Calculations with PBE in GPAW have given us the mean nearest-neighbour distance and formation energy of 10 crystals of space group P2/m that contain silicon, which are set out in the table below. We list the mean atomic mass only for reference, since it follows from the chemical formula and not from the calculations.

| crystal | mean nearest-neighbour distance (Å) | formation energy (eV/atom) | mean atomic mass (u) |
|---|---|---|---|
| Nb3MoSi8 | 2.66 | −0.463 | 49.9 |
| Co2NiPtSi8 | 2.33 | −0.430 | 49.7 |
| Si5Pb | 2.42 | 0.195 | 57.9 |
| VW2MoSi8 | 2.59 | −0.396 | 61.6 |
| W3MoSi8 | 2.61 | −0.371 | 72.7 |
| Ti2SiGe | 2.62 | −0.486 | 49.1 |
| Si5Ge | 2.38 | 0.011 | 35.5 |
| Si5Sn | 2.41 | 0.085 | 43.2 |
| Hf4Si3Ge | 2.72 | −0.454 | 108.9 |
| Cu4SiSnO8 | 1.92 | −1.021 | 37.8 |

- The formation energy ranges from −1.021 eV/atom for Cu4SiSnO8 up to 0.195 eV/atom for Si5Pb.
- The mean nearest-neighbour distance and the formation energy do not appear to be connected in any clear way for these crystals.
- Along Si5Ge 0.011 eV/atom, Si5Sn 0.085 eV/atom, Si5Pb 0.195 eV/atom, where only one element is replaced by the next one down its group, each step brings a rise in the formation energy.